The table below gives the maximum atomic spin moment and maximum gap near the Fermi level for 9 point defects in crystals that contain caesium. All numbers come from PBE calculations run in VASP 6.6.1. The crystal structures had been relaxed with PBEsol before these calculations.

<table>
<tr><th>crystal</th><th>crystal structure</th><th>defect</th><th>max. spin moment of an atom (μB)</th><th>max. gap near the Fermi level (eV)</th></tr>
<tr><td>Cs6BrCl5</td><td>Cmmm</td><td>10% Se</td><td>0.48</td><td>3.924</td></tr>
<tr><td>Cs3RbI2Br2</td><td>R-3m</td><td>Br vacancy, cell of 31 atoms</td><td>0.01</td><td>3.235</td></tr>
<tr><td>Cs2LiInCl4</td><td>P4mm</td><td>Te-doped, cell of 32 atoms</td><td>0.43</td><td>2.352</td></tr>
<tr><td>Cs2PtH6</td><td>Fm-3m</td><td>Cr-doped, cell of 36 atoms</td><td>2.10</td><td>2.255</td></tr>
<tr><td>CsNbWO6</td><td>Imma</td><td>W vacancy, cell of 35 atoms</td><td>0.61</td><td>2.122</td></tr>
<tr><td>CsBrF4</td><td>Immm</td><td>F vacancy (site 1 of 3), cell of 23 atoms</td><td>0.41</td><td>1.818</td></tr>
<tr><td>CsNiF3</td><td>P6_3/mmc</td><td>Ni vacancy, cell of 29 atoms</td><td>1.92</td><td>1.497</td></tr>
<tr><td>Cs2SiAs2</td><td>Ibam</td><td>12.5% Sn</td><td>0.34</td><td>0.638</td></tr>
<tr><td>CsBC7</td><td>Amm2</td><td>B vacancy, cell of 35 atoms</td><td>0.32</td><td>0.575</td></tr>
</table>

The table spans values of the maximum gap near the Fermi level from 0.575 eV to 3.924 eV. The top value is found for Cs6BrCl5 with 10% Se. The bottom value is found for the B vacancy in CsBC7. The maximum gap near the Fermi level does not show a clear connection to the maximum atomic spin moment here. The 3 crystals that contain bromine have a mean maximum gap near the Fermi level of 2.992 eV. The other crystals have a mean maximum gap near the Fermi level of 1.573 eV.